## Results for films that contain silver: mean nearest-neighbour distance, work function, density of states near the Fermi level and surface energy

Calculations with r2SCAN in the unnamed code give the mean nearest-neighbour distance, work function, density of states near the Fermi level and surface energy listed below for 10 films that contain silver.

<table>
<tr><th>crystal</th><th>crystal structure</th><th>film</th><th>mean nearest-neighbour distance (Å)</th><th>work function (eV)</th><th>DOS within 0.2 eV of the Fermi level (states/eV per atom)</th><th>surface energy (J/m²)</th></tr>
<tr><td>Ti4Al5Ag(110)</td><td>P4/mmm</td><td>4.0 Å</td><td>2.6774</td><td>3.927</td><td>1.312</td><td>1.66</td></tr>
<tr><td>Al3Ag(110)</td><td>P2/c</td><td>14.3 Å</td><td>2.7491</td><td>4.257</td><td>0.296</td><td>0.98</td></tr>
<tr><td>Sc5NiAg4(110)</td><td>P4/mmm</td><td>9.3 Å</td><td>2.7564</td><td>3.502</td><td>0.921</td><td>1.21</td></tr>
<tr><td>AgPtBi2(10-10)</td><td>P-3m1</td><td>11.5 Å</td><td>2.8012</td><td>4.143</td><td>0.406</td><td>0.62</td></tr>
<tr><td>SrZn2Ag(110)</td><td>P4/mmm</td><td>4.9 Å</td><td>2.8136</td><td>3.034</td><td>0.478</td><td>0.44</td></tr>
<tr><td>Mg2ZnAg(110)</td><td>Heusler</td><td>14.1 Å</td><td>2.8252</td><td>4.028</td><td>0.313</td><td>0.86</td></tr>
<tr><td>AgSnBi(11-20)</td><td>R-3m</td><td>4.5 Å</td><td>2.8307</td><td>4.352</td><td>0.508</td><td>0.49</td></tr>
<tr><td>Zr4AgAu(110)</td><td>P4/mmm</td><td>4.6 Å</td><td>2.8444</td><td>3.980</td><td>1.255</td><td>1.71</td></tr>
<tr><td>In2Ag(100)</td><td>I4/mcm</td><td>10.2 Å</td><td>2.8486</td><td>3.946</td><td>0.425</td><td>0.66</td></tr>
<tr><td>Th2Ag(101)</td><td>I4/mcm</td><td>11.3 Å</td><td>3.0870</td><td>3.237</td><td>1.273</td><td>1.26</td></tr>
</table>

Of all crystals listed, Th2Ag(101) has the largest mean nearest-neighbour distance (3.0870 Å), while Ti4Al5Ag(110) has the smallest (2.6774 Å). There is no clear tendency linking the density of states near the Fermi level to the mean nearest-neighbour distance here. Although the mean nearest-neighbour distance of Zr4AgAu(110) (2.8444 Å) is close to that of In2Ag(100) (2.8486 Å), their density of states near the Fermi level differs clearly: 1.255 states/eV per atom against 0.425 states/eV per atom.